Using GPAW with PBEsol+D3(BJ), I calculated the minimum direct gap and electron affinity of 14 films that contain selenium, as listed below. Before these runs, the structures had already been relaxed with PBEsol.

```
crystal                crystal structure                     film  minimum direct gap (eV)  electron affinity (eV)
MgZn2SeS2(11-20)                    P3m1                    3.9 Å                     3.01                     3.2
Be3Te2Se(110)                          –  12 Å, Se at the surface                     2.68                     2.5
LiInSe2(110)                       I-42d                    4.2 Å                     2.57                     3.4
MgCdSe2(100)                      Pmn2_1                    8.5 Å                     2.01                     4.1
ZnCdSeS(11-20)                       R3m                    8.1 Å                     1.75                     4.1
Cd2As2SeO6(110)                        –  11 Å, Se at the surface                     1.59                     4.6
ZnBe3Cd2Te3Se3(10-10)               P31m                   18.3 Å                     1.58                     3.8
ZnCd2SeS2(010)                      Imm2                   18.2 Å                     1.32                     4.5
InSe(001)                           Pnnm                    8.3 Å                     1.28                     4.2
SnSeS(110)                             –    8 Å, S at the surface                     0.69                     5.1
InCuSe2(110)                       I-42d                    8.2 Å                     0.66                     4.4
Sn3TeSe3S2(110)                        –   8 Å, Te at the surface                     0.41                     5.0
InAgSe2(100)                      P4/nmm                    7.9 Å                     0.35                     4.5
TlAgSe2(11-20)                       R3m                    6.5 Å                     0.22                     5.1
```

The electron affinity and the minimum direct gap tended to move in opposite directions: where the electron affinity was larger, the minimum direct gap was mostly smaller. One exception was Cd2As2SeO6(110): its electron affinity was larger than that of InSe(001) (4.6 eV against 4.2 eV), yet its minimum direct gap was larger (1.59 eV against 1.28 eV). The minimum direct gap ranged from 0.22 eV for TlAgSe2(11-20) up to 3.01 eV for MgZn2SeS2(11-20).